# Crystals that contain titanium and their Sommerfeld coefficient and maximum lasting d-shell moment

Below you'll find Sommerfeld coefficient and maximum lasting d-shell moment for 11 crystals that contain titanium. These are calculated values. I used w2dynamics 1.1.5 on the bands of Quantum ESPRESSO 7.5 with PBEsol+DMFT. All crystal structures come from an earlier relaxation with r2SCAN. The DMFT results are for the paramagnetic state at 600 K. The mean atomic mass only depends on the formula. It isn't one of the calculated values.

| crystal | structure | Sommerfeld coefficient γ (mJ/(K²·mol of atoms)) | max. lasting moment of a d shell (μB) | mean atomic mass (u) |
|---|---|---|---|---|
| TiB2 | P6/mmm | 0.340 | 0.06 | 23.16 |
| TiSi2 | Fddd | 0.969 | 0.06 | 34.68 |
| Ti2WSi6 | C222 | 0.651 | 0.07 | 49.79 |
| TiNbSi2Ge2 | F222 | 0.716 | 0.08 | 57.03 |
| ZrHf4Ti3O4 | Cm | 0.750 | 0.10 | 84.40 |
| TiGa5Cu2 | I4/mmm | 0.488 | 0.10 | 65.45 |
| Ti2Pd | I4/mmm | 1.688 | 0.11 | 67.38 |
| HfTi2AlN | Cmcm | 1.335 | 0.12 | 63.04 |
| TiTa | P-3m1 | 4.096 | 0.19 | 114.41 |
| ZrTiSi | P4/nmm | 2.715 | 0.28 | 55.73 |
| TiAl3Ni2 | P4/mmm | 1.569 | 0.29 | 41.03 |

There is a rough trend. A larger maximum lasting d-shell moment mostly comes with a larger Sommerfeld coefficient. TiGa5Cu2 and TiSi2 go against this. TiGa5Cu2 has the larger maximum lasting d-shell moment of the two (0.10 μB against 0.06 μB), but its Sommerfeld coefficient is smaller: 0.488 mJ/(K²·mol of atoms) against 0.969 mJ/(K²·mol of atoms). Of all these crystals, TiTa has the largest Sommerfeld coefficient and TiB2 the smallest. The values are 4.096 mJ/(K²·mol of atoms) and 0.340 mJ/(K²·mol of atoms).